For 12 films with (100) faces we now have electron affinity, band gap and ionisation energy, calculated at the HSE06 level in VASP. They are all in the table. All geometries had been relaxed with PBEsol before this step.

```
crystal,crystal structure,film,electron affinity (eV),band gap (eV),ionisation energy (eV)
ZrHfSe4(100),I-4m2,5.3 Å,4.771,1.6,6.37
Ga3SbAs2(100),I-4m2,6.2 Å,4.625,0.3,4.97
ZnHgSe2(100),–,"11 Å, Se at the surface",4.289,1.7,6.04
Cu2AgCl3(100),I-4m2,7.5 Å,4.054,2.3,6.36
In3SbP2(100),I-4m2,10.8 Å,3.823,1.2,5.05
Ga3Sb2As(100),I-4m2,8.4 Å,3.799,1.1,4.94
HfTiO4(100),–,"8 Å, O at the surface",3.261,4.6,7.90
Cd3Te2Se(100),I-4m2,4.5 Å,3.248,2.6,5.87
Ga2PN(100),Pmn2_1,7.0 Å,3.210,3.0,6.16
MgH2(100),rutile,20.1 Å,2.472,4.3,6.80
LiGaO2(100),Pna2_1,5.4 Å,2.083,5.0,7.13
BaIF(100),P4/nmm,6.9 Å,1.396,4.1,5.47
```

Of all crystals in the table, ZrHfSe4(100) has the largest electron affinity (4.771 eV) and BaIF(100) the smallest electron affinity (1.396 eV). Electron affinity and band gap tend to move in opposite directions here: where the electron affinity is larger, the band gap is mostly smaller. ZnHgSe2(100) and Ga3Sb2As(100) don't fit this. The electron affinity of ZnHgSe2(100) is larger (4.289 eV vs. 3.799 eV), but its band gap of 1.7 eV is larger than the 1.1 eV of Ga3Sb2As(100). Same story for HfTiO4(100) versus Ga2PN(100). The electron affinity of HfTiO4(100) is larger, 3.261 eV compared with 3.210 eV, but its band gap is larger, at 4.6 eV against 3.0 eV for Ga2PN(100). With electron affinity values of 3.261 eV and 3.248 eV, HfTiO4(100) and Cd3Te2Se(100) are almost level, yet their band gaps differ clearly (4.6 eV against 2.6 eV). Among the crystals, 3 contain selenium. Their mean electron affinity is 4.103 eV, against 3.191 eV for the remaining ones.